**Density of states near the Fermi level, Fermi velocity, density and mean nearest-neighbour distance for a set of crystals of two elements**

This table gives calculated values of density of states near the Fermi level, Fermi velocity, density and mean nearest-neighbour distance for 10 crystals of two elements. The calculations were done with optB86b-vdW in VASP 6.6.1.

```
crystal	DOS within 0.2 eV of the Fermi level (states/eV per atom)	mean Fermi velocity (×10⁵ m/s)	density (g/cm³)	mean nearest-neighbour distance (Å)
Al2Cu (antifluorite)	0.28	11.38	4.084	2.4943
LiZn (Fd-3m)	0.31	9.97	4.175	2.6536
AlAg (P3m1)	0.27	8.81	6.712	2.7467
GePb (zinc blende)	0.19	8.24	7.047	2.7770
AlCu (P3m1)	0.29	8.10	5.455	2.5548
Al2Ru (antifluorite)	0.41	7.70	5.159	2.5306
PaIr3 (Cu3Au type)	0.49	6.13	19.880	2.8786
MoC (rock salt)	0.64	5.80	8.665	2.1789
TaNb (Cmmm)	1.41	5.34	12.713	2.8505
Mn2Co (Fmmm)	1.95	2.09	8.696	2.3824
```

As a rule, crystals with a higher density of states near the Fermi level have a lower Fermi velocity, though there are exceptions. Compare Al2Cu with GePb. Although Al2Cu has the higher density of states near the Fermi level of the two (0.28 states/eV per atom and 0.19 states/eV per atom), its Fermi velocity of 11.38 ×10⁵ m/s is higher than the 8.24 ×10⁵ m/s of GePb. The density of states near the Fermi level ranges from 0.19 states/eV per atom for GePb up to 1.95 states/eV per atom for Mn2Co. Among the crystals in the table, 4 contain aluminium. Their mean density of states near the Fermi level is 0.31 states/eV per atom, whereas the mean for the others is 0.83 states/eV per atom.